### Films that contain molybdenum: calculated work function, surface energy and density of states near the Fermi level

In this example we consider 15 films that contain molybdenum. For each of them the work function, surface energy and density of states near the Fermi level were calculated at the PBE level using VASP, and the results are collected in the following table.

```
crystal         crystal structure    film  work function (eV)  surface energy (J/m²)  DOS within 0.2 eV of the Fermi level (states/eV per atom)
WMoSb2(11-20)               P-6m2   7.1 Å                 4.3                    0.8                                                      0.713
WMoSi2Ge2(010)               Cmmm  16.2 Å                 4.3                    1.6                                                      0.355
MoGe2(010)                   Pnma   7.0 Å                 4.5                    1.7                                                      0.465
W2MoN3(010)                    Cm   7.2 Å                 4.5                    1.8                                                      0.615
TiMo3CN(100)                 Imm2   4.3 Å                 3.8                    2.0                                                      0.706
MoSi(001)                   P2_13   7.3 Å                 4.2                    2.2                                                      0.745
TiMoHN(11-20)                 R3m   5.9 Å                 3.5                    2.3                                                      0.709
HfMoSi(001)                  Pnma   8.2 Å                 4.3                    2.4                                                      0.638
TaMo4(010)                   Fmmm   9.1 Å                 4.6                    2.7                                                      0.870
WMo3(110)                  P4/mmm   4.5 Å                 4.4                    2.8                                                      0.949
Co2MoB4(100)                 Immm   6.0 Å                 5.2                    3.0                                                      0.507
WMo2(010)                    Fmmm   6.7 Å                 4.7                    3.0                                                      0.938
TiMo4(110)                   I4/m  15.0 Å                 3.9                    3.1                                                      0.788
NbMo(100)                    Cmmm  11.3 Å                 3.7                    3.1                                                      1.290
W2Mo5(001)                   C2/m  10.5 Å                 3.8                    3.2                                                      0.876
```

Among these crystals, the density of states near the Fermi level is highest for NbMo(100) and lowest for WMoSi2Ge2(010), with values of 1.290 states/eV per atom and 0.355 states/eV per atom respectively. The table suggests a connection between surface energy and density of states near the Fermi level. Crystals with a higher surface energy usually show a higher density of states near the Fermi level as well. The trend does not hold for Co2MoB4(100) and MoSi(001). Although the surface energy of Co2MoB4(100) is higher (3.0 J/m² compared with 2.2 J/m²), its density of states near the Fermi level of 0.507 states/eV per atom is lower than the 0.745 states/eV per atom of MoSi(001). It is useful to divide the table into two groups. For the 3 crystals that contain silicon, the mean density of states near the Fermi level is 0.579 states/eV per atom. For the other crystals it is 0.785 states/eV per atom.